The table lists 10 crystals of space group P4mm that contain nitrogen with their density and lattice parameter a. Every value comes from my r2SCAN calculations in the unnamed code.

```
crystal,density (g/cm³),a (Å)
ZrHfTi2N4,8.087,3.13
Ti2Nb2CN3,6.762,3.08
Ti3SiCN3,5.050,2.98
Nb2Si2CN,6.424,3.16
ZrNbCN,7.430,3.22
TiNbCN,6.624,3.10
Nb2CrWN2,10.568,3.05
V2CrWN2,9.800,2.89
Zr2Nb2CN3,7.579,3.19
Hf2TaWN2,14.433,3.01
```

Of all the crystals here, ZrNbCN has the largest lattice parameter a, 3.22 Å, and V2CrWN2 the smallest lattice parameter a, 2.89 Å. There is no pattern I can make out linking density to lattice parameter a for these crystals. I averaged the lattice parameter a separately: 3.18 Å for the 3 crystals that contain zirconium, and 3.04 Å for the rest.

These results don't show which of the crystals can be made. Some of them exist only on paper.